Calculated shear modulus, elastic constant C13 and density are given below for 16 crystals that contain phosphorus. All values were obtained with PBEsol using VASP 6.6.1.

| crystal | structure | shear modulus (GPa) | C13 (GPa) | density (g/cm³) |
|---|---|---|---|---|
| AgPN2 | I-42d | 84 | 165.64 | 6.4 |
| InB2AsP2 | I-4m2 | 72 | 70.05 | 4.7 |
| AlGa2InP4 | I-42m | 45 | 59.75 | 3.9 |
| In2BAs2P | I-4m2 | 34 | 56.75 | 5.3 |
| AlB3P4 | P3m1 | 89 | 56.61 | 2.8 |
| Ga4SbAs2P | I-42m | 42 | 48.40 | 5.2 |
| BaAuP | P6_3/mmc | 37 | 44.19 | 8.2 |
| CdP2 | I4_122 | 28 | 41.98 | 4.4 |
| Al2SbP | P4/mmm | 22 | 41.71 | 4.3 |
| Al5As3P2 | R3m | 42 | 41.30 | 3.2 |
| Ga2InP3 | P3m1 | 44 | 40.00 | 4.4 |
| CaZn2P2 | P-3m1 | 49 | 36.21 | 4.2 |
| GaIn2Bi2P | I-4m2 | 19 | 35.83 | 6.6 |
| Na2CuPS4 | I-4 | 10 | 35.07 | 2.7 |
| AlTlAsP | P3m1 | 29 | 34.82 | 5.6 |
| Rb2Au6P2IBr | P3m1 | 8 | 9.34 | 7.6 |

The highest shear modulus here belongs to AlB3P4 (89 GPa), and the lowest to Rb2Au6P2IBr (8 GPa). Where the elastic constant C13 is higher, the shear modulus is usually higher too, although the relation is not strict. The tendency does not hold for In2BAs2P and CaZn2P2. Although In2BAs2P has a higher elastic constant C13 (56.75 GPa, against 36.21 GPa for CaZn2P2), its shear modulus of 34 GPa is lower than the 49 GPa of CaZn2P2. A similar elastic constant C13 does not guarantee a similar shear modulus: In2BAs2P and AlB3P4 have an elastic constant C13 of 56.75 GPa and 56.61 GPa, but a shear modulus of 34 GPa and 89 GPa.